Young's modulus, bulk modulus, maximum zone-centre phonon frequency without LO shift and volume per atom of crystals of space group P3m1 that contain lead

Below are 9 crystals of space group P3m1 that contain lead with their Young's modulus, bulk modulus, maximum zone-centre phonon frequency without LO shift and volume per atom, all computed with PET-OMat-S using UPET.

```
crystal      Young's modulus (GPa)  bulk modulus (GPa)  max. phonon at Γ, no LO shift (cm⁻¹)  volume per atom (Å³)
GeSnPb2                      20.49               30.28                                215.64                  35.3
Sn2PbTe2Se                   35.34               29.05                                136.70                  32.2
Ge6SnPb                      43.48               45.49                                268.11                  27.3
PtSnPb4C4                    52.89               79.39                                527.49                  20.2
Ge2SnPb3C2                   64.11               48.80                                448.67                  25.3
Si3Ge5Pb3C                   68.16               52.06                                441.25                  24.9
Ge7Pb                        70.96               47.70                                261.09                  26.2
Si5Pb                        90.72               66.33                                468.30                  23.4
TiCo6Si3Pb3                 104.47              141.97                                380.26                  14.7
```

In this table, a higher maximum zone-centre phonon frequency without LO shift usually comes with a higher bulk modulus. Not every pair fits. Although the maximum zone-centre phonon frequency without LO shift of Ge2SnPb3C2 is higher than that of TiCo6Si3Pb3 (448.67 cm⁻¹, 380.26 cm⁻¹), its bulk modulus, 48.80 GPa, is lower than the 141.97 GPa of TiCo6Si3Pb3. PtSnPb4C4 has the highest maximum zone-centre phonon frequency without LO shift in the table (527.49 cm⁻¹), and Sn2PbTe2Se has the lowest maximum zone-centre phonon frequency without LO shift (136.70 cm⁻¹).